# Results for effective hole mass and band gap of crystals of space group P6_3mc

Calculated values of the effective hole mass and band gap are given below for 6 crystals of space group P6_3mc. They were obtained with LDA, using VASP. The geometries had been obtained in advance by relaxation with PBE+D3(BJ). The mean atomic mass given in the table is not a result of the calculations but follows directly from the formula.

| crystal | hole mass (mₑ) | mean atomic mass (u) | band gap (eV) |
|---|---|---|---|
| HgPbTeSe | 0.5 | 153.59 | 0.491 |
| WSeS | 0.7 | 98.29 | 0.750 |
| AlS | 0.6 | 29.52 | 1.300 |
| GaSe | 0.2 | 74.35 | 0.581 |
| GaS | 0.4 | 50.89 | 1.398 |
| InS | 0.2 | 73.44 | 0.541 |

Of all entries, the band gap of GaS is the largest, with 1.398 eV. The band gap of HgPbTeSe is the smallest, with 0.491 eV. Crystals with a higher mean atomic mass tend to have a smaller band gap. An exception is provided by WSeS and InS. The mean atomic mass is higher for WSeS, at 98.29 u compared with 73.44 u, yet the band gap of WSeS is larger, at 0.750 eV compared with 0.541 eV. When one element is exchanged for its heavier homologue down the group, as in AlS 1.300 eV, GaS 1.398 eV, InS 0.541 eV, the band gap does not change in a single direction.